Calculations with UPET 0.3.1 at the PET-OMAD-S level supply the lattice parameter b and lattice parameter a of the 8 crystals of space group P2 that contain oxygen assembled in the table. Mean atomic masses are included for reference and follow from the formulas rather than from any calculation.

```
crystal    b (Å)  mean atomic mass (u)  a (Å)
WGePbO6     5.50                 62.18  5.847
HfSiSnO6    6.29                 46.81  5.587
Y2TaNbO8    5.42                 48.30  5.093
CaHfTa2O8   5.75                 59.04  4.919
CdCuW2O8    5.87                 55.97  4.804
MgZnMo2O8   5.70                 34.13  4.687
HfTi3O8     5.53                 37.51  4.636
SiGe3O8     5.27                 31.16  4.264
```

The data suggest that the lattice parameter a is generally larger in crystals whose mean atomic mass is higher. One pair that goes against it is CaHfTa2O8 and HfSiSnO6. Although CaHfTa2O8 has the higher mean atomic mass, 59.04 u compared with 46.81 u, its lattice parameter a of 4.919 Å is smaller than the 5.587 Å of HfSiSnO6. SiGe3O8 has the smallest lattice parameter a in the table, 4.264 Å, whereas that of WGePbO6, 5.847 Å, is the largest.